# Maximum gap near the Fermi level and maximum atomic spin moment for point defects in crystals that contain silicon

We calculated the maximum gap near the Fermi level and maximum atomic spin moment of 12 point defects in crystals that contain silicon. The method was LDA, and the program was CP2K 2026.2. The results are in the table. The geometries came from an earlier relaxation with PBEsol.

```
crystal    crystal structure                                           defect  max. gap near the Fermi level (eV)  max. spin moment of an atom (μB)
Mg2SiGeN4                 Pc                       Ga-doped, cell of 32 atoms                                 3.2                             0.192
MgSiN2                 I-42d              Mg-on-Si antisite, cell of 32 atoms                                 3.4                             0.373
ZrSiO4                  Imm2  25% Sb, −1.5% biaxial strain in the (110) plane                                 2.8                             0.448
Ge2SiN4                   Pm        N vacancy (site 2 of 8), cell of 41 atoms                                 1.0                             0.488
ZnSiO3                   R32                       Cu-doped, cell of 40 atoms                                 2.2                             0.584
SnSiO4                C222_1                                         6.25% Cl                                 1.7                             0.592
Si3N4                  I-43d                     Si vacancy, cell of 27 atoms                                 3.3                             0.666
Si5GeN8                   Pm                        C-doped, cell of 28 atoms                                 3.0                             0.699
SiGeS4                   I-4                       As-doped, cell of 30 atoms                                 0.9                             0.758
Si3GeO8                 C2/m                                          6.25% N                                 2.7                             0.843
SiGeO4                Pmn2_1                                          6.25% N                                 1.6                             0.862
SiO2                  P3_221                                          16.7% N                                 5.3                             0.866
```

- Maximum gap near the Fermi level and maximum atomic spin moment showed no clear relation in this table.
- Among the crystals that contain nitrogen, 5 in all, the maximum atomic spin moment averaged 0.484 μB. The remaining crystals averaged 0.708 μB.
- SiO2 with 16.7% N had the largest maximum atomic spin moment in the table, 0.866 μB. Ga-doped Mg2SiGeN4 had the smallest, 0.192 μB.